## Crystals of four elements: effective electron mass, formation energy and volume per atom

Listed are 6 crystals of four elements. For each, effective electron mass, formation energy and volume per atom were calculated with PBE, using GPAW.

```
crystal,structure,electron mass (mₑ),formation energy (eV/atom),volume per atom (Å³)
TiGeSn2Se8,P-4,0.8,-0.436,31.9
Ba2MgTeO6,Fm-3m,0.3,-2.260,13.9
LiCrAsBr,P3m1,1.0,-0.593,19.5
Cs2NaAgF6,I4/mmm,3.4,-2.120,19.0
NaCuH2Se2,Pccm,0.2,-0.263,20.4
CsRbLi4Br6,C2/m,0.4,-1.705,29.4
```

Formation energy ranges from −2.260 eV/atom for Ba2MgTeO6 to −0.263 eV/atom for NaCuH2Se2. Crystals with a higher formation energy tend to have a larger volume per atom. LiCrAsBr and CsRbLi4Br6 do not follow this tendency. The formation energy of LiCrAsBr is higher (−0.593 eV/atom vs. −1.705 eV/atom), yet its volume per atom is smaller than that of CsRbLi4Br6 (19.5 Å³ vs. 29.4 Å³).